The data set covers 13 sheets that contain tungsten. For each of them it gives the layer spacing, energy above the bulk and mean nearest-neighbour distance, calculated with PET-OMat-S+D3(BJ) using UPET.

```
crystal         form  layer spacing (Å)  energy above the bulk (J/m²)  mean nearest-neighbour distance (Å)
WMoTe3S     3 layers               6.79                           0.6                                 2.56
WMoSe4      2 layers               6.43                           0.6                                 2.53
W2Mo2Te3S5  2 layers               6.85                           0.5                                 2.48
WMoSe3S     3 layers               6.36                           0.6                                 2.47
WSeS        5 layers               6.31                           0.6                                 2.45
WMoTeS3     2 layers               6.49                           0.6                                 2.45
W3TeS5      2 layers               6.45                           0.5                                 2.44
W2MoSe2S4   2 layers               6.25                           0.6                                 2.43
W2MoSeS5    2 layers               6.20                           0.5                                 2.42
W3MoSeS7    2 layers               6.19                           0.5                                 2.41
WS2         5 layers               6.14                           0.5                                 2.41
W2MoS6      3 layers               6.14                           0.5                                 2.40
WS3         3 layers               5.48                           0.4                                 2.23
```

Crystals with a larger mean nearest-neighbour distance mostly have a larger layer spacing as well, though the rule does not hold for every pair. One exception is WMoSe4: its mean nearest-neighbour distance is larger than that of WMoTeS3 (2.53 Å against 2.45 Å), yet its layer spacing is smaller, at 6.43 Å against 6.49 Å. With a mean nearest-neighbour distance of 2.47 Å against 2.44 Å for W3TeS5, WMoSe3S has the larger mean nearest-neighbour distance of the two. Here too the tendency fails, since the layer spacing of WMoSe3S (6.36 Å) is smaller than that of W3TeS5 (6.45 Å). Of all entries, W2Mo2Te3S5 has the largest layer spacing (6.85 Å) and WS3 the smallest (5.48 Å). Averaged over the 4 crystals that contain tellurium, the layer spacing is 6.64 Å, against 6.17 Å for the rest.